Calculations with AM05 in VASP 6.6.1 were carried out for 6 crystals that contain iron. The table gives the resulting density of states near the Fermi level and maximum atomic spin moment. All calculations were performed on structures that had been relaxed beforehand with PBE. Unlike the other columns, the mean atomic mass is derived from the formula alone and was not calculated.

| crystal | structure | DOS within 0.2 eV of the Fermi level (states/eV per atom) | max. spin moment of an atom (μB) | mean atomic mass (u) |
|---|---|---|---|---|
| CaNbFePbO6 | F-43m | 0.20 | 3.9 | 49.2 |
| Fe5W3 | Im-3m | 1.09 | 2.4 | 103.8 |
| CrFeAs | P-62m | 1.12 | 2.3 | 60.9 |
| Mn2FeSnO6 | R3 | 0.75 | 4.4 | 38.0 |
| Mn3Fe3Sn2 | P-6m2 | 0.96 | 2.1 | 71.2 |
| MnFeO2 | I4_1/amd | 0.72 | 4.2 | 35.7 |

A larger maximum atomic spin moment mostly goes together with a lower mean atomic mass in this table. Not every pair follows the trend, however. Fe5W3 has a larger maximum atomic spin moment than CrFeAs, with 2.4 μB compared with 2.3 μB, but its mean atomic mass of 103.8 u is higher than the 60.9 u of CrFeAs. No crystal in the table exceeds the maximum atomic spin moment of Mn2FeSnO6, which is 4.4 μB, and none falls below that of Mn3Fe3Sn2, which is 2.1 μB.